Calculated quantities: volume per atom and density. Set: 12 crystals that contain bismuth. Method: LDA. Program: VASP 6.6.1. Mean atomic masses are obtained from the formulas, not from the calculations. LDA usually gives volumes slightly smaller than measured, and so densities slightly too high.

```json
[
  {"crystal": "InBi (zinc blende)", "volume per atom (Å³)": 36.78, "density (g/cm³)": 7.31, "mean atomic mass (u)": 162},
  {"crystal": "RbBi2 (cubic Laves)", "volume per atom (Å³)": 35.00, "density (g/cm³)": 7.96, "mean atomic mass (u)": 168},
  {"crystal": "Cs2AgBiBr6 (Fm-3m)", "volume per atom (Å³)": 33.33, "density (g/cm³)": 5.29, "mean atomic mass (u)": 106},
  {"crystal": "SrBi3 (Cu3Au type)", "volume per atom (Å³)": 30.14, "density (g/cm³)": 9.84, "mean atomic mass (u)": 179},
  {"crystal": "SnBi3 (I4/mmm)", "volume per atom (Å³)": 28.93, "density (g/cm³)": 10.70, "mean atomic mass (u)": 186},
  {"crystal": "Bi2TeSe2 (R-3m)", "volume per atom (Å³)": 28.91, "density (g/cm³)": 8.08, "mean atomic mass (u)": 141},
  {"crystal": "BiSe (rock salt)", "volume per atom (Å³)": 27.29, "density (g/cm³)": 8.76, "mean atomic mass (u)": 144},
  {"crystal": "Sn3Bi (Fm-3m)", "volume per atom (Å³)": 26.74, "density (g/cm³)": 8.77, "mean atomic mass (u)": 141},
  {"crystal": "PdBi (NiAs type)", "volume per atom (Å³)": 21.62, "density (g/cm³)": 12.11, "mean atomic mass (u)": 158},
  {"crystal": "LaBi (WC type)", "volume per atom (Å³)": 19.39, "density (g/cm³)": 14.90, "mean atomic mass (u)": 174},
  {"crystal": "Pt3Bi (Cu3Au type)", "volume per atom (Å³)": 17.11, "density (g/cm³)": 19.27, "mean atomic mass (u)": 199},
  {"crystal": "Ti2Bi2O7 (Fd-3m)", "volume per atom (Å³)": 12.10, "density (g/cm³)": 7.81, "mean atomic mass (u)": 57}
]
```

- On the whole, density follows mean atomic mass. Entries with a higher mean atomic mass mostly show a higher density.
- InBi and Sn3Bi deviate from this tendency. InBi has the higher mean atomic mass of the two (162 u against 141 u), yet its density is lower than that of Sn3Bi (7.31 g/cm³ against 8.77 g/cm³).
- The volume per atom is 36.78 Å³ for InBi and 26.74 Å³ for Sn3Bi. This difference accounts for the lower density of InBi, despite its heavier atoms, because density equals mean atomic mass over volume per atom.
- Of all entries, Pt3Bi has the highest density, 19.27 g/cm³, and Cs2AgBiBr6 the lowest, 5.29 g/cm³.